### Effective electron mass and ionisation energy for sheets that contain cadmium

For 6 sheets that contain cadmium, Quantum ESPRESSO calculations at the PBEsol level give the effective electron mass and ionisation energy shown below.

| crystal | electron mass (mₑ) | ionisation energy (eV) |
|---|---|---|
| CdH2O2 | 0.442 | 4.317 |
| MnCdBr4 | 0.662 | 5.988 |
| MnCdBr3Cl | 0.713 | 6.043 |
| MnCdCl4 | 0.948 | 6.275 |
| CdPbBr4 | 0.532 | 6.706 |
| ZnCdF4 | 0.557 | 8.757 |

The effective electron mass does not follow the ionisation energy in any clear way. Effective electron mass ranges from 0.442 mₑ for CdH2O2 to 0.948 mₑ for MnCdCl4.